Here are 17 point defects in crystals that contain lanthanum, each with its defect formation energy and maximum shift of a host atom as calculated by PET-MAD-S 1.6. The calculations were run in UPET.

| crystal | crystal structure | defect | defect formation energy (eV) | max. shift of a host atom (Å) |
|---|---|---|---|---|
| CaLaCd2 | Heusler | Ca-on-La antisite, cell of 32 atoms | 0.2 | 0.031 |
| LaHg | CsCl type | Hg vacancy, cell of 31 atoms | 1.6 | 0.039 |
| LaScSb | I4/mmm | Sc-on-La antisite, cell of 30 atoms | 0.8 | 0.094 |
| LaIn3 | Cu3Au type | La-on-In antisite, cell of 32 atoms | -0.6 | 0.104 |
| LaOs4As12 | Im-3 | Os-on-As antisite, cell of 34 atoms | 2.5 | 0.124 |
| LaY2ScO6 | R3 | Sc-on-Y antisite (site 2 of 2), cell of 40 atoms | -0.2 | 0.136 |
| LaIn5Ir | P4/mmm | Ir-on-In antisite (12-fold site), cell of 28 atoms | 0.9 | 0.158 |
| LaPd2As2 | I4/mmm | Pd-on-La antisite, cell of 25 atoms | 4.3 | 0.175 |
| LaB4C2 | Amm2 | B vacancy (8-fold site), cell of 27 atoms | 1.0 | 0.195 |
| LaAlRu | Imma | Ru vacancy, +2.25% biaxial strain in the (001) plane, cell of 23 atoms | 1.0 | 0.198 |
| LaAgSb2 | P4/nmm | Sb vacancy (4-fold site), cell of 31 atoms | 2.2 | 0.209 |
| LaPd2Sb2 | P4/nmm | Sb-on-Pd antisite (4-fold site), cell of 30 atoms | 2.3 | 0.275 |
| LaSe | rock salt | La interstitial, cell of 33 atoms | 5.4 | 0.284 |
| LaIr3 | R-3m | C interstitial, cell of 37 atoms | 1.2 | 0.304 |
| LaYSi | I4/mmm | Y vacancy, cell of 29 atoms | 0.5 | 0.535 |
| LaLu2Ga4In5 | Pmm2 | In vacancy (site 2 of 5), cell of 23 atoms | 0.9 | 0.592 |
| La2Al2I | P6_3/mmc | I interstitial, cell of 41 atoms | 0.4 | 2.446 |

The defect formation energy does not appear to follow the maximum shift of a host atom in any clear way for this set of crystals. The defect formation energy ranges from -0.6 eV for the La-on-In antisite in LaIn3 up to 5.4 eV for the La interstitial in LaSe.